Below are 6 crystals that contain caesium. Their shear modulus, volume per atom and effective hole mass were calculated using LDA as implemented in SIESTA.

| crystal | structure | shear modulus (GPa) | volume per atom (Å³) | hole mass (mₑ) |
|---|---|---|---|---|
| Cs2CdPbI6 | Fm-3m | 9.5 | 42.60 | 0.4 |
| CsNa2Sb | Heusler | 11.1 | 30.25 | 0.2 |
| CsNa2As | Heusler | 7.4 | 26.77 | 0.2 |
| CsLiSe | P4/nmm | 14.8 | 26.59 | 0.9 |
| CsNa2P | Heusler | 4.7 | 25.34 | 0.3 |
| CsRb2TaO8 | I-42m | 15.9 | 16.03 | 3.7 |

The highest shear modulus belongs to CsRb2TaO8 (15.9 GPa), the lowest shear modulus to CsNa2P (4.7 GPa). In most cases a crystal with a larger effective hole mass also has a higher shear modulus. One exception is CsNa2P, whose effective hole mass of 0.3 mₑ is larger than the 0.2 mₑ of CsNa2Sb, whilst its shear modulus, 4.7 GPa, is lower than 11.1 GPa. In CsNa2P 4.7 GPa, CsNa2As 7.4 GPa, CsNa2Sb 11.1 GPa, where one element moves down its group, the shear modulus goes up at every step.